Crystals that contain calcium compared by mean nearest-neighbour distances

None of the values below were measured. The mean nearest-neighbour distances of these 13 crystals that contain calcium were calculated with SevenNet-l3i5 in SevenNet 0.13.0. No calculation was needed for the mean atomic mass, which the formula determines.

| crystal | structure | mean nearest-neighbour distance (Å) | mean atomic mass (u) |
|---|---|---|---|
| Ca2ZrTiO6 | Fm-3m | 2.14 | 31.5 |
| SrCaRu2O6 | I-42m | 2.10 | 42.6 |
| CaSn | Cmcm | 3.11 | 79.4 |
| Ba3CaNb2O9 | P6_3/mmc | 2.19 | 52.1 |
| Ca3AsPO8 | R3m | 1.79 | 27.2 |
| CaMgSi2O6 | C2/c | 1.75 | 21.7 |
| Sr2CaTa3O9 | P4/mmm | 2.19 | 60.1 |
| CaPbBi2 | P4/mmm | 3.48 | 166.3 |
| CaCu3Ru4O12 | Im-3 | 1.98 | 41.3 |
| Ca3ZnO4 | P4/mmm | 2.25 | 31.2 |
| CaAl2 | cubic Laves | 3.00 | 31.3 |
| BaCaTiO4 | I4mm | 2.14 | 41.3 |
| BaCaPb2O6 | P4/mmm | 2.32 | 68.8 |

Looking at mean nearest-neighbour distance alone, CaPbBi2 leads with 3.48 Å, and CaMgSi2O6 trails with 1.75 Å. By and large, the higher the mean atomic mass, the larger the mean nearest-neighbour distance.

The tendency has exceptions, among them SrCaRu2O6 and Ca3ZnO4. Although the mean atomic mass of SrCaRu2O6 is higher, at 42.6 u against 31.2 u, its mean nearest-neighbour distance is smaller: 2.10 Å against 2.25 Å. Ba3CaNb2O9 and CaAl2 break the pattern too: Ba3CaNb2O9 has the higher mean atomic mass of the two (52.1 u against 31.3 u), yet its mean nearest-neighbour distance of 2.19 Å is smaller than the 3.00 Å of CaAl2.